### Calculated lattice parameter b and volume per atom for crystals of space group Ibam

Calculated values of the lattice parameter b and volume per atom are reported for 8 crystals of space group Ibam. All calculations were performed with CP2K at the LDA level.

<table>
<tr><th>crystal</th><th>b (Å)</th><th>volume per atom (Å³)</th></tr>
<tr><td>SiSe2</td><td>9.0941</td><td>26.333</td></tr>
<tr><td>SiS2</td><td>9.1064</td><td>22.532</td></tr>
<tr><td>Na2CaSe2</td><td>10.5001</td><td>28.499</td></tr>
<tr><td>ZnSiO3</td><td>10.7197</td><td>13.607</td></tr>
<tr><td>Na2MgSe2</td><td>11.0100</td><td>24.486</td></tr>
<tr><td>Na2CdSe2</td><td>11.2710</td><td>24.296</td></tr>
<tr><td>Na2ZnSe2</td><td>11.5247</td><td>22.072</td></tr>
<tr><td>GeTe</td><td>13.3461</td><td>33.930</td></tr>
</table>

The largest lattice parameter b is found for GeTe (13.3461 Å), the smallest for SiSe2 (9.0941 Å). The lattice parameters b are not ordered in any evident manner by the volumes per atom. A mean lattice parameter b of 9.6401 Å is found for the 3 crystals that contain silicon, and of 11.5304 Å for the others.